Calculated transverse speed of sound and shear modulus for 8 crystals that contain gold follow. Method: PBEsol, program: GPAW. Atomic masses were taken from the formulas. They are not calculation output.

| crystal | mean atomic mass (u) | transverse speed of sound (km/s) | shear modulus (GPa) |
|---|---|---|---|
| Au2Se (Pn-3m) | 157.6 | 0.418 | 1.6 |
| Na2AuSn (F-43m) | 90.4 | 1.559 | 17.4 |
| AlAuTe2 (I-42d) | 119.8 | 1.722 | 20.0 |
| In3AuP2Te2 (P-4m2) | 107.3 | 1.830 | 20.8 |
| AlCu2Au (Pmmm) | 87.8 | 1.924 | 39.4 |
| ScAuSn (half-Heusler) | 120.2 | 2.340 | 49.6 |
| AuPt3 (Cu3Au type) | 195.6 | 1.724 | 61.9 |
| Co3Au (Cu3Au type) | 93.4 | 2.951 | 111.8 |

- A higher shear modulus generally goes with a higher transverse speed of sound, though not in every case.
- AuPt3 and AlCu2Au go against this tendency. AuPt3 has the higher shear modulus (61.9 GPa against 39.4 GPa), yet its transverse speed of sound is lower: 1.724 km/s against 1.924 km/s.
- The highest transverse speed of sound in the table belongs to Co3Au (2.951 km/s), the lowest to Au2Se (0.418 km/s).